Here we turn to 11 crystals of space group Pmm2. Their minimum direct gap and formation energy, as calculated with PBE in VASP, are listed in the table that follows.

```
crystal    minimum direct gap (eV)  formation energy (eV/atom)
Ta2O5                         2.66                     -2.8104
Ta3NbO10                      2.47                     -2.7749
Ba2NbGaO6                     1.60                     -2.6211
ScTaSn2O6                     2.15                     -2.3164
HfSn3O8                       1.47                     -1.9932
KSn2BiO6                      1.78                     -1.5017
Hf3TiSe8                      0.55                     -1.1586
Ba2Li2AsP                     0.64                     -0.9186
Y2ScBN4                       0.29                     -0.8564
CaZnAsI                       1.63                     -0.7550
Ga4As3P                       0.46                     -0.3588
```

The formation energy ranges from -2.8104 eV/atom for Ta2O5 up to -0.3588 eV/atom for Ga4As3P. We can see a general tendency here: where the formation energy is higher, the minimum direct gap is mostly smaller.

CaZnAsI is one case that doesn't fit. Its formation energy of -0.7550 eV/atom is higher than the -1.1586 eV/atom of Hf3TiSe8. Its minimum direct gap of 1.63 eV is larger than the 0.55 eV of Hf3TiSe8. The 6 crystals that contain oxygen have a mean formation energy of -2.3363 eV/atom, while the remaining ones average -0.8095 eV/atom. Whether all of these crystals can be made is not something calculations of this kind reveal, and some exist only on paper.